Films with (100) faces that contain germanium: minimum direct gap, ionisation energy and electron affinity

The minimum direct gap, ionisation energy and electron affinity given here for 9 films with (100) faces that contain germanium come from PBE calculations in GPAW 26.7.0.

| crystal | crystal structure | film | minimum direct gap (eV) | ionisation energy (eV) | electron affinity (eV) |
|---|---|---|---|---|---|
| Si3Ge(100) | Pmn2_1 | 3.9 Å, H-capped | 3.2 | 5.6 | 2.8 |
| GeSnO4(100) | I-4m2 | 3.9 Å | 2.3 | 7.6 | 5.4 |
| SiGe2(100) | Pmn2_1 | 4.0 Å, H-capped | 2.1 | 5.0 | 3.0 |
| SiGe5(100) | Imm2 | 4.0 Å, H-capped | 2.1 | 5.0 | 3.1 |
| MgGeN2(100) | Pna2_1 | 5.6 Å | 1.5 | 4.9 | 3.5 |
| Si5Ge(100) | I-4m2 | 5.9 Å, H-capped | 1.5 | 4.8 | 3.3 |
| Si2Ge(100) | C2/m | 17.7 Å, H-capped | 0.9 | 4.5 | 3.7 |
| Sc2GeTe3Se(100) | Imm2 | 8.7 Å | 0.6 | 4.7 | 4.2 |
| Si5Ge2C(100) | I-4 | 13.2 Å | 0.5 | 4.8 | 4.4 |

The highest ionisation energy belongs to GeSnO4(100) (7.6 eV), the lowest ionisation energy to Si2Ge(100) (4.5 eV). As a rule, the ionisation energy is higher where the minimum direct gap is larger. Si2Ge(100) is an exception: its minimum direct gap is larger than that of Si5Ge2C(100) (0.9 eV against 0.5 eV), yet its ionisation energy is lower (4.5 eV against 4.8 eV).